## Results for crystals that contain oxygen: volume per atom, density and maximum atomic spin moment

For 11 crystals that contain oxygen, the table gives the volume per atom, density and maximum atomic spin moment as calculated with PBE in VASP.

```
crystal            volume per atom (Å³)  density (g/cm³)  max. spin moment of an atom (μB)
Mg2Cu3O5 (C2/m)                  10.062            5.269                               0.2
Cu4O3 (I4_1/amd)                 12.428            5.768                               0.3
Sr2CuTeO6 (I4/m)                 13.096            5.863                               0.6
Sr2MgIrO6 (Fm-3m)                12.588            6.434                               0.9
MgNiO2 (R-3m)                     9.441            5.057                               1.6
PrH3O3 (P6_3/m)                   9.879            4.609                               1.9
CoSnO2 (Pmmm)                    12.751            6.825                               2.2
Sr2VCrO6 (Fm-3m)                 11.543            5.383                               2.3
Co2WMoO8 (P2)                    10.972            6.629                               2.6
TaCrO4 (I-4m2)                   12.284            6.690                               2.8
Fe3SbO7 (R3m)                    13.448            4.505                               3.9
```

No crystal here exceeds Fe3SbO7 in maximum atomic spin moment, and none falls below Mg2Cu3O5. The volume per atom does not follow the maximum atomic spin moment in any recognisable way within this table.